### Values of density of states near the Fermi level, maximum atomic spin moment, density and volume per atom in a set of crystals that contain chromium

We calculated the density of states near the Fermi level, maximum atomic spin moment, density and volume per atom of 11 crystals that contain chromium with PBE, using SIESTA, and list them in the following table.

| crystal | DOS within 0.2 eV of the Fermi level (states/eV per atom) | max. spin moment of an atom (μB) | density (g/cm³) | volume per atom (Å³) |
|---|---|---|---|---|
| CrIr3 (Cu3Au type) | 0.72 | 1.81 | 18.79 | 13.887 |
| CrW3N4 (P3m1) | 0.53 | 1.92 | 11.74 | 11.659 |
| Zr2HfCrN4 (P4mm) | 0.33 | 2.83 | 8.44 | 11.527 |
| TiNbCrN3 (Imm2) | 0.51 | 2.30 | 6.59 | 9.860 |
| CrSnO3 (R3c) | 0.47 | 2.38 | 6.31 | 11.516 |
| MnCrO4 (Cmmm) | 0.28 | 2.45 | 4.98 | 9.501 |
| TiCrO3 (R-3) | 0.43 | 2.52 | 4.83 | 10.174 |
| NaCrWS4 (P2/m) | 0.30 | 2.61 | 4.56 | 20.151 |
| CrBrCl (P4/nmm) | 1.39 | 4.06 | 4.04 | 22.922 |
| CrF2 (P4_2/mnm) | 0.43 | 3.69 | 3.90 | 12.777 |
| NaCrF3 (Cmcm) | 0.53 | 3.71 | 3.45 | 12.706 |

Crystals with a larger maximum atomic spin moment tend to have a lower density. The trend does not hold for Zr2HfCrN4 and MnCrO4, among others: Zr2HfCrN4 has the larger maximum atomic spin moment of the two (2.83 μB against 2.45 μB) but a higher density (8.44 g/cm³ against 4.98 g/cm³). CrBrCl has the largest maximum atomic spin moment (4.06 μB) and CrIr3 the smallest maximum atomic spin moment (1.81 μB).